**Computed defect formation energy and maximum shift of a host atom across point defects in crystals that contain iridium**

Calculations with SevenNet-0 in SevenNet give the defect formation energy and maximum shift of a host atom shown here. The set holds 15 point defects in crystals that contain iridium.

```json
[
  {"crystal": "IrO2", "crystal structure": "P4_2/mnm", "defect": "N interstitial, cell of 25 atoms", "defect formation energy (eV)": 3.447, "max. shift of a host atom (Å)": 1.108},
  {"crystal": "ScIr2", "crystal structure": "cubic Laves", "defect": "Ir vacancy, cell of 23 atoms", "defect formation energy (eV)": 1.512, "max. shift of a host atom (Å)": 0.082},
  {"crystal": "PtIrMo6", "crystal structure": "Pm-3", "defect": "Mo-on-Ir antisite, cell of 32 atoms", "defect formation energy (eV)": 0.355, "max. shift of a host atom (Å)": 0.015},
  {"crystal": "NiIr2Si6", "crystal structure": "I4/mmm", "defect": "Ni vacancy, cell of 35 atoms", "defect formation energy (eV)": 1.665, "max. shift of a host atom (Å)": 0.217},
  {"crystal": "HfIrRu2O8", "crystal structure": "Pmmm", "defect": "O vacancy (next to 1 Hf and 2 Ru), cell of 23 atoms", "defect formation energy (eV)": 3.382, "max. shift of a host atom (Å)": 0.300},
  {"crystal": "PdIr2", "crystal structure": "I4/mmm", "defect": "Ir-on-Pd antisite, cell of 27 atoms", "defect formation energy (eV)": 0.228, "max. shift of a host atom (Å)": 0.043},
  {"crystal": "SrScIr4", "crystal structure": "F-43m", "defect": "Ir-on-Sc antisite, cell of 24 atoms", "defect formation energy (eV)": 3.516, "max. shift of a host atom (Å)": 0.201},
  {"crystal": "Ir", "crystal structure": "fcc", "defect": "N interstitial, cell of 28 atoms", "defect formation energy (eV)": 2.139, "max. shift of a host atom (Å)": 0.231},
  {"crystal": "MgIr2O4", "crystal structure": "spinel", "defect": "Mg-on-Ir antisite, cell of 28 atoms", "defect formation energy (eV)": -6.304, "max. shift of a host atom (Å)": 0.087},
  {"crystal": "Sr3Ir2O7", "crystal structure": "Ccce", "defect": "O vacancy (site 1 of 3), cell of 47 atoms", "defect formation energy (eV)": 3.567, "max. shift of a host atom (Å)": 0.678},
  {"crystal": "TiIrO4", "crystal structure": "Cmmm", "defect": "O vacancy (next to 2 Ir and 1 Ti), cell of 23 atoms", "defect formation energy (eV)": 2.687, "max. shift of a host atom (Å)": 0.268},
  {"crystal": "TaCo2Ir", "crystal structure": "P4/mmm", "defect": "Co-on-Ta antisite, cell of 32 atoms", "defect formation energy (eV)": 1.929, "max. shift of a host atom (Å)": 0.084},
  {"crystal": "CaIrO3", "crystal structure": "Cmcm", "defect": "Ir vacancy, cell of 29 atoms", "defect formation energy (eV)": 1.676, "max. shift of a host atom (Å)": 0.609},
  {"crystal": "Al2Ir", "crystal structure": "P4/mmm", "defect": "H interstitial, cell of 25 atoms", "defect formation energy (eV)": 0.148, "max. shift of a host atom (Å)": 0.162},
  {"crystal": "Cu2Ir", "crystal structure": "CdI2 type", "defect": "H interstitial, −1.5% biaxial strain in the (0001) plane, cell of 28 atoms", "defect formation energy (eV)": 0.456, "max. shift of a host atom (Å)": 0.081}
]
```

Look at maximum shift of a host atom and defect formation energy side by side. A larger maximum shift of a host atom usually comes with a higher defect formation energy. Take the Ir vacancy in CaIrO3 and the Ir-on-Sc antisite in SrScIr4. The Ir vacancy in CaIrO3 has the larger maximum shift of a host atom, 0.609 Å against 0.201 Å. But its defect formation energy is lower, 1.676 eV against 3.516 eV. Look also at the Mg-on-Ir antisite in MgIr2O4 and the Mo-on-Ir antisite in PtIrMo6. With 0.087 Å, the Mg-on-Ir antisite in MgIr2O4 has the larger maximum shift of a host atom of the two, while the Mo-on-Ir antisite in PtIrMo6 has 0.015 Å. In defect formation energy, though, the Mg-on-Ir antisite in MgIr2O4 comes out lower, with -6.304 eV against 0.355 eV for the Mo-on-Ir antisite in PtIrMo6. Split the table in two. The 6 crystals that contain oxygen average 0.508 Å in maximum shift of a host atom, the others 0.124 Å.

Neutral defects are considered. Atoms are exchanged with the pure elements when the energies are computed.